I ran PBEsol calculations in VASP for 6 films with (001) faces that contain palladium, and the table collects the resulting density of states near the Fermi level, net spin moment per atom and work function.

| crystal | crystal structure | film | DOS within 0.2 eV of the Fermi level (states/eV per atom) | net moment per atom (μB) | work function (eV) |
|---|---|---|---|---|---|
| Ni2Au5Pd3(001) | – | 12 Å, Ni at the surface | 1.13 | 0.15 | 5.3 |
| Co2Pd3(001) | – | 10 Å, Co at the surface | 1.31 | 1.00 | 4.6 |
| Co3Pd2(001) | C2/m | 8.2 Å | 1.18 | 1.24 | 4.5 |
| Co2Pd(001) | Immm | 11.9 Å | 1.15 | 1.33 | 4.4 |
| Ni4Pd2Pt3(001) | – | 12 Å, Pd at the surface | 1.57 | 0.47 | 5.0 |
| Ni2PdPt(001) | – | 9 Å, Pt at the surface | 1.51 | 0.56 | 5.5 |

At the top end of the work function column sits Ni2PdPt(001) with 5.5 eV. At the bottom end sits Co2Pd(001) with 4.4 eV. Crystals with a larger net spin moment per atom tend to have a smaller work function, though this is a tendency rather than a strict rule. Ni2PdPt(001) and Ni2Au5Pd3(001) are a case where the trend breaks. Although Ni2PdPt(001) has the larger net spin moment per atom, at 0.56 μB versus 0.15 μB, its work function is larger, at 5.5 eV versus 5.3 eV. Averaged over the 3 entries that contain nickel, the work function is 5.3 eV, compared with 4.5 eV for the remaining ones.